Listed below are 15 crystals that contain tellurium together with their formation energy, volume per atom and density. These quantities were computed with rev-vdW-DF2, and the calculations were run in VASP 6.6.1. The mean atomic mass given in the table is not a result of the calculations. It follows directly from the chemical formula. It should be recognized that such calculations cannot determine whether every crystal listed can actually be prepared. Several are known only from theory.

```
crystal	mean atomic mass (u)	formation energy (eV/atom)	volume per atom (Å³)	density (g/cm³)
Au2TeO3 (Pma2)	94.92	-0.42	17.03	9.3
FeTe2 (Pa-3)	103.68	-0.19	20.38	8.4
Pt5TeSe8S (P3m1)	117.79	-0.37	20.65	9.5
TaNbTe2Se2 (P3m1)	114.50	-0.60	24.58	7.7
VTe2 (CdI2 type)	102.05	-0.30	24.74	6.8
Ge2TeSe (P2_1/m)	87.96	-0.15	25.80	5.7
TiWTe4 (Cm)	123.68	-0.29	25.85	7.9
Sc2GeTe4 (I-4m2)	96.13	-0.83	28.78	5.5
ZrTe3 (P2_1/m)	118.51	-0.72	29.10	6.8
GaAsP2Te6 (P2_1)	97.22	0.10	29.13	5.5
Bi3SbTe2Se2S2 (Cm)	122.60	-0.34	29.59	6.9
In8Te2Se3S3 (Cm)	94.18	-0.46	30.30	5.2
PbTe3S (Cm)	124.41	-0.09	31.68	6.5
Sn3Sb6Te11Se (Cm)	122.35	-0.18	32.28	6.3
ZrTe5 (Cmcm)	121.54	-0.48	33.47	6.0
```

Among the crystals in the table, ZrTe5 has the largest volume per atom, at 33.47 Å³, and Au2TeO3 has the smallest volume per atom, at 17.03 Å³. In general, the volume per atom tends to be smaller where the density is higher. A counterexample is provided by Bi3SbTe2Se2S2 and Ge2TeSe. With a density of 6.9 g/cm³, Bi3SbTe2Se2S2 exceeds the 5.7 g/cm³ of Ge2TeSe in this respect, yet its volume per atom is larger: 29.59 Å³, as opposed to 25.80 Å³ for Ge2TeSe. The higher density of Bi3SbTe2Se2S2 compared with Ge2TeSe, despite its larger volume per atom, follows from its greater mean atomic mass, 122.60 u as opposed to 87.96 u. Density being mean atomic mass over volume per atom, the heavier atoms more than compensate for the additional space.